## Films with (010) faces and their calculated minimum direct gap, mean nearest-neighbour distance and electron affinity

The table below lists the minimum direct gap, mean nearest-neighbour distance and electron affinity of 12 films with (010) faces. All values were calculated with r2SCAN in VASP.

| crystal | crystal structure | film | minimum direct gap (eV) | mean nearest-neighbour distance (Å) | electron affinity (eV) |
|---|---|---|---|---|---|
| CaC2(010) | C2/c | 6.1 Å | 2.2 | 1.66 | 2.933 |
| TaNbO5(010) | P2_1/m | 7.7 Å | 3.4 | 1.86 | 3.884 |
| NbAlO4(010) | P2_12_12 | 7.4 Å | 2.7 | 1.86 | 3.968 |
| LaLuO3(010) | P2_1/m | 5.6 Å | 3.0 | 2.18 | 1.123 |
| ScInN2(010) | Pmmn | 9.2 Å | 2.2 | 2.25 | 2.472 |
| AlIn2AsP2(010) | Cm | 8.2 Å | 1.8 | 2.42 | 3.809 |
| Al2In3As3P2(010) | Cm | 8.3 Å | 1.8 | 2.43 | 3.885 |
| KTlO(010) | C2/m | 3.6 Å | 2.0 | 2.44 | 2.244 |
| Al3Sb2As(010) | Imm2 | 19.1 Å | 1.4 | 2.53 | 4.231 |
| Ge2TeSe(010) | Cm | 8.1 Å | 1.2 | 2.59 | 4.104 |
| ZrHfSe4(010) | P2_1/m | 5.9 Å | 0.8 | 2.59 | 4.354 |
| Al2GaBi3(010) | Imm2 | 13.5 Å | 0.4 | 2.75 | 4.071 |

The minimum direct gap ranges from 0.4 eV for Al2GaBi3(010) to 3.4 eV for TaNbO5(010). In most cases, a larger mean nearest-neighbour distance goes together with a smaller minimum direct gap. The trend does not hold for LaLuO3(010) and CaC2(010). Although LaLuO3(010) has the larger mean nearest-neighbour distance of the two (2.18 Å against 1.66 Å), its minimum direct gap is larger than that of CaC2(010) (3.0 eV against 2.2 eV). The 4 crystals that contain oxygen have a mean minimum direct gap of 2.8 eV, compared with 1.5 eV for the remaining crystals.